## Volume per atom, elastic constant C11 and Young's modulus of crystals of space group P4/mmm

Here we look at 13 crystals of space group P4/mmm. For each of them the table gives the volume per atom, elastic constant C11 and Young's modulus, calculated with PET-OMAD-S in UPET.

```
crystal    volume per atom (Å³)  C11 (GPa)  Young's modulus (GPa)
HfTiC2                     11.2     456.08                 394.49
ZrHf3N4                    11.5     451.84                 381.45
ZrHfCN                     12.0     443.93                 393.67
Sc2AlBN4                    9.6     415.07                 358.36
TiAlC2                      9.8     403.06                 224.97
Ti2TaRu3                   14.6     338.79                 236.34
Ti6AlInC2                  14.5     293.66                 215.35
Ba2NbInO6                  14.3     284.07                 202.90
In2Pt8P                    15.7     276.50                 163.88
AgMo3                      15.7     257.10                 154.36
GaAgTeSe                   22.0     100.45                  63.43
KCu4S3                     16.8      88.88                  46.77
Li2GaPb                    18.5      62.87                  44.13
```

If we compare the elastic constant C11 with the Young's modulus, we see a general tendency for a higher elastic constant C11 to come with a higher Young's modulus. An exception is ZrHf3N4. Its elastic constant C11 (451.84 GPa) is higher than that of ZrHfCN (443.93 GPa), while its Young's modulus (381.45 GPa) is lower than that of ZrHfCN (393.67 GPa).